# Volume per atom, effective electron mass and minimum direct gap in a set of crystals of space group P4mm

For 6 crystals of space group P4mm the calculated volume per atom, effective electron mass and minimum direct gap are given below. The calculations used optB88-vdW and were run in SIESTA.

```json
[
  {"crystal": "Ba2HfTiO6", "volume per atom (Å³)": 14.001, "electron mass (mₑ)": 0.663, "minimum direct gap (eV)": 2.464},
  {"crystal": "MgSn3O4", "volume per atom (Å³)": 18.501, "electron mass (mₑ)": 0.500, "minimum direct gap (eV)": 1.828},
  {"crystal": "Ba2TiPbO6", "volume per atom (Å³)": 15.033, "electron mass (mₑ)": 0.467, "minimum direct gap (eV)": 0.924},
  {"crystal": "Ba2TiSnO6", "volume per atom (Å³)": 14.056, "electron mass (mₑ)": 0.471, "minimum direct gap (eV)": 2.458},
  {"crystal": "Ba2ZrTiO6", "volume per atom (Å³)": 14.177, "electron mass (mₑ)": 0.634, "minimum direct gap (eV)": 2.383},
  {"crystal": "CaTi2SnO6", "volume per atom (Å³)": 12.621, "electron mass (mₑ)": 0.829, "minimum direct gap (eV)": 2.674}
]
```

The volume per atom is largest for MgSn3O4, with 18.501 Å³, and smallest for CaTi2SnO6, with 12.621 Å³. In most pairs of crystals, the one with the larger volume per atom has the smaller minimum direct gap. Compare MgSn3O4 and Ba2TiPbO6: volume per atom 18.501 Å³ and 15.033 Å³, minimum direct gap 1.828 eV and 0.924 eV. Here the crystal with the larger volume per atom has the larger minimum direct gap, against the trend.